This table gives the work function and density of states near the Fermi level of 8 films that contain tungsten. The values come from LDA calculations run in Quantum ESPRESSO 7.5. Atomic positions and cells were relaxed beforehand with PBE.

| crystal | crystal structure | film | work function (eV) | DOS within 0.2 eV of the Fermi level (states/eV per atom) |
|---|---|---|---|---|
| WC(10-10) | NiAs type | 12.6 Å | 4.969 | 0.33 |
| WSi2(001) | I4/mmm | 15.7 Å | 4.676 | 0.40 |
| Hf3Ta2W5C5(11-20) | – | 8 Å, Ta at the surface | 4.142 | 0.60 |
| Ta3W5Mo2(010) | – | 12 Å, Mo at the surface | 4.840 | 0.69 |
| HfWC(11-20) | P3m1 | 7.8 Å | 3.784 | 0.72 |
| TaW(010) | – | 12 Å, Ta at the surface | 5.013 | 0.83 |
| NbW(010) | Cmmm | 11.4 Å | 4.856 | 0.86 |
| TiW(100) | P2_1/m | 10.9 Å | 3.828 | 1.29 |

The highest density of states near the Fermi level in the table belongs to TiW(100), at 1.29 states/eV per atom. The lowest belongs to WC(10-10), at 0.33 states/eV per atom. The work function and the density of states near the Fermi level show no clear relation in this table. A mean density of states near the Fermi level of 0.55 states/eV per atom holds for the 3 crystals that contain carbon. The remaining crystals give a mean of 0.81 states/eV per atom. The work function is almost equal for WC(10-10) (4.969 eV) and TaW(010) (5.013 eV). The density of states near the Fermi level is 0.33 states/eV per atom for WC(10-10) and 0.83 states/eV per atom for TaW(010).